Calculated band gaps of crystals that contain oxygen

This table holds calculated band gaps for 8 crystals that contain oxygen. I ran the calculations in SIESTA at the LDA level. I had relaxed the crystal structures with PBEsol before these calculations. I did not calculate the mean atomic mass. It follows directly from the formula of each crystal.

\begin{tabular}{lrrr}
\hline
crystal & structure & mean atomic mass (u) & band gap (eV) \\
\hline
MnO2 & rutile & 28.98 & 0.000 \\
Hf2TiSiO8 & Cmm2 & 46.74 & 2.021 \\
Sr2NiWO6 & P4/mbm & 51.38 & 0.000 \\
Ca2ZrHfO6 & P4/mmm & 44.59 & 3.287 \\
MgTa2O6 & P-42\_1m & 53.58 & 3.008 \\
ZnCr2O4 & I4\_1/amd & 33.34 & 1.069 \\
Si2SnO6 & C222 & 30.10 & 3.155 \\
W3GeO8 & Immm & 62.68 & 0.000 \\
\hline
\end{tabular}

In these data the mean atomic mass shows no clear dependence on the band gap.

I expect the band gaps from LDA to be smaller than measured ones, as is usual for this method.